We calculated the density, volume per atom and minimum direct gap of 6 crystals of four elements using optB88-vdW as implemented in CP2K, and the results are collected in the following table. The mean atomic mass is not a calculated result but follows directly from the chemical formula.

```json
[
  {"crystal": "GaInCdO4 (R3m)", "density (g/cm³)": 6.4, "volume per atom (Å³)": 13.3, "mean atomic mass (u)": 52, "minimum direct gap (eV)": 0.5},
  {"crystal": "Sc2GaIn3N6 (Cm)", "density (g/cm³)": 6.7, "volume per atom (Å³)": 12.2, "mean atomic mass (u)": 49, "minimum direct gap (eV)": 1.1},
  {"crystal": "ScZnAsSe (R3m)", "density (g/cm³)": 4.2, "volume per atom (Å³)": 26.3, "mean atomic mass (u)": 66, "minimum direct gap (eV)": 1.6},
  {"crystal": "SrCaTi2O6 (I-42m)", "density (g/cm³)": 4.5, "volume per atom (Å³)": 11.8, "mean atomic mass (u)": 32, "minimum direct gap (eV)": 2.1},
  {"crystal": "Cs2AgSbCl6 (Fm-3m)", "density (g/cm³)": 3.8, "volume per atom (Å³)": 31.1, "mean atomic mass (u)": 71, "minimum direct gap (eV)": 2.4},
  {"crystal": "Cs2NaScCl6 (Fm-3m)", "density (g/cm³)": 3.2, "volume per atom (Å³)": 28.6, "mean atomic mass (u)": 55, "minimum direct gap (eV)": 3.9}
]
```

The volume per atom ranges from 11.8 Å³ for SrCaTi2O6 to 31.1 Å³ for Cs2AgSbCl6. In general, a larger volume per atom goes along with a higher mean atomic mass in this set. Not all pairs follow the trend. For Cs2NaScCl6, the volume per atom is larger than for ScZnAsSe (28.6 Å³ against 26.3 Å³), while the mean atomic mass of Cs2NaScCl6 (55 u) is lower than that of ScZnAsSe (66 u). Some of these crystals exist only on paper, and calculations of this kind cannot show whether all of them can be made.